The table gives calculated values of the volume per atom, effective hole mass and maximum zone-centre phonon frequency without LO shift for 6 crystals that contain boron. The calculations were done in VASP with PBEsol. The mean atomic mass does not come from the calculations, since it is fixed by the chemical formula.

| crystal | volume per atom (Å³) | mean atomic mass (u) | hole mass (mₑ) | max. phonon at Γ, no LO shift (cm⁻¹) |
|---|---|---|---|---|
| NaBBr4 (Cmcm) | 30.156 | 59 | 2.2 | 594.98 |
| B2Te5 (I4/m) | 25.427 | 94 | 0.3 | 633.39 |
| B2SbAs (P-4m2) | 15.723 | 55 | 0.2 | 673.56 |
| B3As2P (Imm2) | 12.899 | 36 | 0.3 | 775.70 |
| AlB3P2N2 (P3m1) | 9.937 | 19 | 0.4 | 977.77 |
| ScAlB2N4 (R3m) | 8.893 | 19 | 0.8 | 1113.85 |

In this table, the ranking by volume per atom is the ranking by maximum zone-centre phonon frequency without LO shift turned upside down. The largest volume per atom is found for NaBBr4 and the smallest for ScAlB2N4, with values of 30.156 Å³ and 8.893 Å³.